Below are 10 crystals that contain silicon with their volume per atom and density. All values were calculated with PW91 using VASP 6.6.1.

| crystal | structure | volume per atom (Å³) | density (g/cm³) |
|---|---|---|---|
| VMo2Si5Ge | I4mm | 13.7 | 6.12 |
| TaSi2 | P6_222 | 14.8 | 8.89 |
| CoPt2Si6 | Immm | 15.2 | 7.51 |
| RuSi2 | fluorite | 15.3 | 5.68 |
| Zr3CoRuWSi3 | Pm | 16.0 | 8.10 |
| BaSiCO | P3m1 | 16.2 | 4.94 |
| Si5Sn | R32 | 18.1 | 3.96 |
| SiGe | R-3m | 22.1 | 3.78 |
| SiGe2 | Pm | 22.7 | 4.22 |
| SiGe7 | Amm2 | 23.6 | 4.72 |

- As a rule, a larger volume per atom goes with a lower density, though not in every case.
- An exception: Zr3CoRuWSi3, with volume per atom 16.0 Å³, has a density of 8.10 g/cm³, while VMo2Si5Ge, with volume per atom 13.7 Å³, has 6.12 g/cm³. So Zr3CoRuWSi3 has the larger volume per atom, but its density is higher.
- Zr3CoRuWSi3 is denser than VMo2Si5Ge although its volume per atom is larger. The reason is that its atoms are heavier on average: 78 u against 51 u.
- Likewise, SiGe7 and Si5Sn do not follow the trend. Of the two, SiGe7 has the larger volume per atom (23.6 Å³ against 18.1 Å³), while its density, 4.72 g/cm³, is higher than the 3.96 g/cm³ of Si5Sn.
- Why is SiGe7 denser than Si5Sn despite more volume per atom? Its mean atomic mass is higher (67 u against 43 u), and this accounts for the difference.
- Volume per atom ranges from 13.7 Å³ for VMo2Si5Ge to 23.6 Å³ for SiGe7.
- Compare Zr3CoRuWSi3 and BaSiCO: volume per atom 16.0 Å³ and 16.2 Å³, density 8.10 g/cm³ and 4.94 g/cm³. Similar in one, clearly apart in the other.